Minimum direct gaps calculated for crystals that contain silicon

For 19 crystals that contain silicon, the minimum direct gaps were calculated with G0W0@PBE using VASP, and the results are collected in the table. Before these calculations, the structures were relaxed with PBE. The column for mean atomic mass was filled in from the formulas, not from the calculations.

\begin{tabular}{lrr}
\hline
crystal & mean atomic mass (u) & minimum direct gap (eV) \\
\hline
Hf3SiO8 (P2/m) & 57.63 & 4.638 \\
MgSiO3 (R-3) & 20.08 & 8.562 \\
SiGeO4 (P-42\_1m) & 27.45 & 4.992 \\
CrSi2 (P6\_422) & 36.06 & 0.648 \\
HfSiO4 (I-4m2) & 45.10 & 6.082 \\
K2SiF6 (Fm-3m) & 24.47 & 11.491 \\
SiO2 (P3\_221) & 20.03 & 9.067 \\
Si2N2O (Cmc2\_1) & 20.04 & 6.960 \\
HfSiO4 (P2\_1/c) & 45.10 & 4.853 \\
HfSiO4 (Cmmm) & 45.10 & 3.666 \\
ZrSiO4 (P-4m2) & 30.55 & 3.886 \\
HfNiSi (half-Heusler) & 88.42 & 1.870 \\
Si3Ge5 (P3m1) & 55.93 & 0.870 \\
TiNiSi (half-Heusler) & 44.88 & 2.047 \\
SiO2 (C222\_1) & 20.03 & 8.659 \\
Si5Ge3 (Cmm2) & 44.79 & 0.814 \\
Si3Ge2Sn (Imm2) & 58.04 & 0.673 \\
Mg2Si (antifluorite) & 25.56 & 2.340 \\
VCoSi (half-Heusler) & 45.99 & 1.760 \\
\hline
\end{tabular}

The minimum direct gap ranged from 0.648 eV for CrSi2 to 11.491 eV for K2SiF6, so these two crystals had the smallest and the largest minimum direct gap in the set. On the whole, the mean atomic mass was lower where the minimum direct gap was larger, although the tendency was not strict. The tendency did not hold for Hf3SiO8 and CrSi2. Although the minimum direct gap of Hf3SiO8 was larger (4.638 eV, compared with 0.648 eV), its mean atomic mass came out higher (57.63 u, compared with 36.06 u). HfSiO4 (I-4m2) and Mg2Si were a further exception: HfSiO4 (I-4m2) had the larger minimum direct gap of the two (6.082 eV against 2.340 eV), yet its mean atomic mass was higher than that of Mg2Si (45.10 u against 25.56 u). Splitting the table gave a mean minimum direct gap of 6.136 eV for the 10 crystals that contain oxygen and of 2.501 eV for the rest.